**Point defects in crystals that contain tungsten: change in volume per atom, distance to the site's neighbours and maximum gap near the Fermi level**

For 11 point defects in crystals that contain tungsten, the following table gives the change in volume per atom, distance to the site's neighbours and maximum gap near the Fermi level as calculated with GFN1-xTB in tblite.

| crystal | crystal structure | defect | change in volume (%) | mean distance to neighbours (Å) | max. gap near the Fermi level (eV) |
|---|---|---|---|---|---|
| WMoSe3S | Pmn2_1 | 16.7% P | −2.6 | 2.494 | 0.3 |
| WMoS4 | R3m | V-doped, cell of 24 atoms | −2.5 | 2.364 | 0.4 |
| WS2 | R3m | 14.3% V | −2.4 | 2.366 | 0.9 |
| W2SeS3 | C2/m | Cr-doped, cell of 24 atoms | −2.1 | 2.366 | 0.8 |
| WMoSe2S2 | R3m | Sb-doped, cell of 24 atoms | −1.5 | 2.755 | 0.3 |
| WSe2 | P6_3/mmc | Nb-doped, cell of 24 atoms | −1.4 | 2.522 | 1.0 |
| WMoSe4 | P-3m1 | P-doped, cell of 36 atoms | −1.3 | 2.461 | 0.4 |
| W3SeS5 | Cm | Ta-doped, cell of 27 atoms | −1.3 | 2.458 | 1.6 |
| WSeS | P6_3mc | Nb-doped, cell of 24 atoms | −1.2 | 2.476 | 1.2 |
| WMo2Se3S3 | Cm | 11.1% P | −1.1 | 2.475 | 1.0 |
| W3MoS8 | Pmm2 | Nb-doped, cell of 24 atoms | −0.6 | 2.428 | 1.2 |

The distance to the site's neighbours does not follow the maximum gap near the Fermi level in any obvious way across this set of crystals. On average, the distance to the site's neighbours is 2.501 Å for the 8 crystals that contain selenium and 2.386 Å for the rest. Looking down the distance to the site's neighbours column, the largest value belongs to Sb-doped WMoSe2S2 (2.755 Å) and the smallest to V-doped WMoS4 (2.364 Å).